## Maximum atomic spin moment and maximum gap near the Fermi level, computed for point defects in crystals that contain indium

Listed are 7 point defects in crystals that contain indium. For each, maximum atomic spin moment and maximum gap near the Fermi level were calculated with LDA, using VASP. Before the property calculations, each structure was relaxed with PBEsol.

```
crystal,crystal structure,defect,max. spin moment of an atom (μB),max. gap near the Fermi level (eV)
AlInO3,P6_3/mmc,"In vacancy, cell of 29 atoms",0.283,2.40
AlGaInP3,C2,"In vacancy (site 2 of 2), cell of 35 atoms",0.148,1.32
Al3InO6,R3,16.7% N,0.493,2.62
ScInSi2O7,C2,"Ga-doped, cell of 33 atoms",0.303,3.30
TiInF4,P-43m,"Ti-on-In antisite, cell of 24 atoms",1.632,3.64
InCuO2,R-3m,"Hg-doped, cell of 28 atoms",0.103,0.39
ScInCdO4,R3m,"far pair of N dopants, cell of 28 atoms",0.463,0.46
```

- The largest maximum gap near the Fermi level in the table is that of the Ti-on-In antisite in TiInF4 (3.64 eV), the smallest that of Hg-doped InCuO2 (0.39 eV).
- Maximum atomic spin moment and maximum gap near the Fermi level tend to rise together across the table.
- The tendency does not hold for ScInCdO4 (far pair of N dopants) compared with the In vacancy in AlInO3. Although ScInCdO4 (far pair of N dopants) has the larger maximum atomic spin moment (0.463 μB, against 0.283 μB for the In vacancy in AlInO3), its maximum gap near the Fermi level of 0.46 eV is smaller than the 2.40 eV of the In vacancy in AlInO3.